# Table of ionisation energy and band gap for films with (110) faces

The table below lists ionisation energy and band gap for 11 films with (110) faces, calculated with LDA in Quantum ESPRESSO 7.5.

| crystal | crystal structure | film | ionisation energy (eV) | band gap (eV) |
|---|---|---|---|---|
| SiO2(110) | rutile | 11.8 Å | 8.233 | 4.1 |
| Cs2NaScF6(110) | Fm-3m | 9.1 Å | 8.063 | 6.0 |
| ZrSiO4(110) | I4_1/amd | 4.6 Å | 8.055 | 3.9 |
| MgV2O6(110) | C2/m | 6.4 Å | 7.752 | 2.6 |
| HfO2(110) | rutile | 13.5 Å | 7.631 | 3.6 |
| Si4SeO7(110) | – | 12 Å, Se at the surface | 6.762 | 2.4 |
| B5As2P3(110) | – | 8 Å, As at the surface | 5.420 | 0.3 |
| Mg3ZnS4(110) | P4/mmm | 7.6 Å | 5.359 | 1.2 |
| MgO(110) | rock salt | 8.8 Å | 4.953 | 2.2 |
| InSb(110) | zinc blende | 11.4 Å | 4.702 | 0.5 |
| Pb5SeS4(110) | I4/mmm | 8.8 Å | 4.572 | 0.7 |

The highest ionisation energy in the table belongs to SiO2(110) at 8.233 eV, the lowest to Pb5SeS4(110) at 4.572 eV. Crystals with a larger band gap mostly have a higher ionisation energy as well. MgO(110) and B5As2P3(110) run against this tendency. MgO(110) has the larger band gap, 2.2 eV against 0.3 eV, yet its ionisation energy is lower: 4.953 eV against 5.420 eV. Of the crystals, 3 contain silicon. Their ionisation energy averages 7.683 eV, against 6.056 eV for the remainder.